The following 7 point defects in crystals that contain sulfur were calculated with r2SCAN in the unnamed plane-wave code. The table gives their maximum gap near the Fermi level, change in volume per atom and distance to the site's neighbours.

| crystal | crystal structure | defect | max. gap near the Fermi level (eV) | change in volume (%) | mean distance to neighbours (Å) |
|---|---|---|---|---|---|
| KInP2S7 | C2 | Si-doped, cell of 33 atoms | 2.41 | 0.47 | 2.129 |
| SnS | Pnma | Se-doped, cell of 32 atoms | 1.16 | 0.68 | 2.755 |
| AlCuS2 | I-42d | Ge-doped, cell of 32 atoms | 1.03 | 1.31 | 2.415 |
| InAgS2 | I-42d | Pb-doped, cell of 32 atoms | 0.63 | 1.46 | 2.687 |
| Cu2ZnSnS4 | I-4 | Y-doped, cell of 32 atoms | 0.63 | 1.14 | 2.587 |
| BaSn3S4 | Pm | Al-doped, cell of 32 atoms | 0.41 | -1.09 | 2.293 |
| CdS | rock salt | 12.5% Sb | 0.27 | 2.43 | 2.757 |

- At 2.757 Å, the distance to the site's neighbours of CdS with 12.5% Sb is the largest in the set. The distance to the site's neighbours of Si-doped KInP2S7, 2.129 Å, is the smallest.
- Ranked by distance to the site's neighbours, the crystals largely follow the same ranking in change in volume per atom, but the match is not exact.
- Compare Se-doped SnS and Ge-doped AlCuS2: the distance to the site's neighbours is 2.755 Å for Se-doped SnS and 2.415 Å for Ge-doped AlCuS2, so Se-doped SnS has the larger distance to the site's neighbours. Its change in volume per atom is nevertheless smaller, at 0.68 % against 1.31 %.